## Table of maximum shift of a host atom, defect formation energy and outward shift of the neighbours for point defects in crystals that contain germanium

This exercise uses 10 point defects in crystals that contain germanium. Their maximum shift of a host atom, defect formation energy and outward shift of the neighbours come from calculations with MACE-MPA-0 in MACE 0.3.16.

| crystal | crystal structure | defect | max. shift of a host atom (Å) | defect formation energy (eV) | mean outward shift of neighbours (Å) |
|---|---|---|---|---|---|
| Zr2SiGeO8 | P-4m2 | Zr vacancy, cell of 23 atoms | 0.117 | 16.60 | -0.04 |
| Ge3C | P6_3mc | Ge vacancy (next to 3 C), cell of 31 atoms | 2.162 | 0.17 | -0.01 |
| Hf4Ti2SiGeO16 | P-4m2 | Ti-on-Hf antisite (site 1 of 3), cell of 24 atoms | 0.064 | 3.08 | -0.01 |
| SiGe | P6_3mc | Si vacancy (site 1 of 2), cell of 31 atoms | 1.942 | 2.04 | -0.53 |
| HfGeO4 | Cmmm | Ge-on-Hf antisite, −0.8% biaxial strain in the (010) plane, cell of 24 atoms | 0.138 | 5.57 | -0.10 |
| Si3Ge | P2_1/m | Ge vacancy (next to 3 Ge and 1 Si), cell of 31 atoms | 0.368 | 2.18 | -0.29 |
| Si5Ge3Sn6 | Cm | Si vacancy (next to 1 Ge and 3 Si), cell of 27 atoms | 2.130 | 1.25 | -0.53 |
| HfGeSn2O8 | Cmm2 | O vacancy (site 1 of 4), cell of 23 atoms | 0.773 | 4.04 | -0.18 |
| MgTi2GeO6 | R3 | Ge vacancy, cell of 39 atoms | 0.486 | -1.09 | 0.06 |
| Ca2GeO4 | P2_1/c | Ge-on-Ca antisite (site 2 of 2), cell of 28 atoms | 0.415 | 4.63 | 0.07 |

There is a trend. A larger maximum shift of a host atom tends to go with a lower defect formation energy. Compare the Si vacancy in SiGe and the Ge vacancy in MgTi2GeO6. The maximum shift of a host atom is larger for the Si vacancy in SiGe, 1.942 Å against 0.486 Å. Still, the defect formation energy of the Si vacancy in SiGe is higher, 2.04 eV against -1.09 eV. The Ge-on-Hf antisite in HfGeO4 and the Ti-on-Hf antisite in Hf4Ti2SiGeO16 give a second exception. The Ge-on-Hf antisite in HfGeO4 has the larger maximum shift of a host atom, 0.138 Å against 0.064 Å. Yet its defect formation energy is higher, at 5.57 eV against 3.08 eV for the Ti-on-Hf antisite in Hf4Ti2SiGeO16. Of all the crystals, the Zr vacancy in Zr2SiGeO8 has the highest defect formation energy. It is 16.60 eV. At the other end stands the Ge vacancy in MgTi2GeO6, with -1.09 eV.